## Crystals of space group Cm and their band gap, effective hole mass and effective electron mass

We use GPAW with local orbitals with LDA to calculate the band gap, effective hole mass and effective electron mass of 7 crystals of space group Cm. The table shows the results. The calculations use crystal structures that we relax beforehand with r2SCAN+D3(BJ). We obtain the mean atomic mass from the formula, not from the calculations.

| crystal | band gap (eV) | mean atomic mass (u) | hole mass (mₑ) | electron mass (mₑ) |
|---|---|---|---|---|
| Be2BrCl3 | 5.7 | 34 | 3.41 | 0.343 |
| Be2IBr3 | 4.7 | 64 | 2.56 | 0.281 |
| Al2SeS | 1.4 | 41 | 0.47 | 0.449 |
| Be2Br3Cl | 5.2 | 49 | 3.27 | 0.305 |
| Ga2SeS | 0.9 | 63 | 0.33 | 0.295 |
| In2SeS | 1.0 | 85 | 0.33 | 0.245 |
| GaIn3Se3S | 0.4 | 85 | 0.17 | 0.095 |

Most crystals follow one pattern here: the higher the mean atomic mass, the smaller the effective electron mass. Al2SeS does not follow this trend. Its mean atomic mass is higher than that of Be2BrCl3 (41 u against 34 u), but its effective electron mass is larger (0.449 mₑ against 0.343 mₑ). The largest effective electron mass we find is that of Al2SeS, 0.449 mₑ, and the smallest effective electron mass is that of GaIn3Se3S, 0.095 mₑ.